# Results for crystals that contain antimony: formation energy and band gap

The formation energy and band gap of 12 crystals that contain antimony are listed below. They were computed with GPAW, using r2SCAN+D3(BJ). The mean atomic mass in the table was not calculated. It is taken from the formula.

| crystal | formation energy (eV/atom) | band gap (eV) | mean atomic mass (u) |
|---|---|---|---|
| GaSb3Te2S4 (Cm) | -0.3241 | 0.800 | 82 |
| Sb4Se3S3 (Pmn2_1) | -0.3354 | 1.198 | 82 |
| InSbSe3 (C2/m) | -0.4627 | 0.000 | 95 |
| Bi4Sb4Te5SeS6 (Pm) | -0.3301 | 0.660 | 112 |
| TaGe2Sb (P3m1) | 0.3600 | 0.000 | 112 |
| SbAsI6 (R3) | -0.5648 | 2.160 | 120 |
| Sb2Te3 (Immm) | 0.0218 | 0.000 | 125 |
| Sb2Te3 (C2/c) | 0.0102 | 0.000 | 125 |
| SbI3 (R-3) | -0.6582 | 2.284 | 126 |
| Bi3SbTe3SeS2 (Cm) | -0.3098 | 0.446 | 127 |
| Bi2Sb2Te5Se (R3m) | -0.2141 | 0.465 | 138 |
| Bi3SbTe6 (Cm) | -0.2287 | 0.562 | 151 |

The formation energy is highest for TaGe2Sb, with 0.3600 eV/atom. It is lowest for SbI3, with -0.6582 eV/atom. Most crystals with a larger band gap have a lower formation energy. The rule is not strict. The tendency fails for Bi3SbTe6 and InSbSe3. Of the two, Bi3SbTe6 has the larger band gap, with 0.562 eV against 0.000 eV. But the formation energy of Bi3SbTe6 is higher: -0.2287 eV/atom against -0.4627 eV/atom. These calculations do not show whether all of these crystals can be made. Some exist only on paper.